Computed values for crystals of space group Immm that contain oxygen: volume per atom, heat capacity at 300 K, band gap and shear modulus

Here is what I got for 14 crystals of space group Immm that contain oxygen. The table lists their volume per atom, heat capacity at 300 K, band gap and shear modulus, all calculated with PBEsol in VASP 6.6.1.

| crystal | volume per atom (Å³) | isobaric heat capacity at 300 K (J/(K·mol of atoms)) | band gap (eV) | shear modulus (GPa) |
|---|---|---|---|---|
| RbO | 21.68 | 23.26 | 1.8 | 11.1 |
| NaO | 13.12 | 22.09 | 1.9 | 25.8 |
| Sr2CuO3 | 14.28 | 22.04 | 0.0 | 60.1 |
| Ca2CuO3 | 12.27 | 21.34 | 0.0 | 68.4 |
| Ge3PbO8 | 10.58 | 18.73 | 0.4 | 81.7 |
| SiSn3O8 | 11.08 | 18.07 | 1.4 | 90.3 |
| HfSn3O8 | 12.28 | 19.02 | 1.7 | 90.8 |
| W3SnO8 | 11.54 | 19.60 | 0.0 | 91.1 |
| Hf3SnO8 | 12.33 | 19.25 | 2.7 | 100.9 |
| Hf3GeO8 | 11.62 | 19.04 | 2.2 | 105.4 |
| HfGe3O8 | 10.23 | 18.24 | 1.6 | 113.1 |
| WGe3O8 | 10.13 | 18.96 | 0.0 | 125.2 |
| SiGe3O8 | 9.02 | 16.69 | 2.3 | 146.9 |
| Si3GeO8 | 8.25 | 15.03 | 3.8 | 185.7 |

RbO has the highest heat capacity at 300 K in the table at 23.26 J/(K·mol of atoms), and Si3GeO8 has the lowest heat capacity at 300 K at 15.03 J/(K·mol of atoms). I see a tendency for a higher heat capacity at 300 K to come with a larger volume per atom, with a few entries that don't follow it. It doesn't hold for every pair. For W3SnO8 I get a heat capacity at 300 K of 19.60 J/(K·mol of atoms) and a volume per atom of 11.54 Å³, for HfSn3O8 a heat capacity at 300 K of 19.02 J/(K·mol of atoms) and a volume per atom of 12.28 Å³, so W3SnO8 has the higher heat capacity at 300 K but its volume per atom is smaller. Another exception is WGe3O8: its heat capacity at 300 K is higher than that of SiSn3O8 (18.96 J/(K·mol of atoms) against 18.07 J/(K·mol of atoms)), yet its volume per atom is smaller (10.13 Å³ against 11.08 Å³). I get a mean heat capacity at 300 K of 16.60 J/(K·mol of atoms) for the 3 crystals that contain silicon and 20.14 J/(K·mol of atoms) for all others.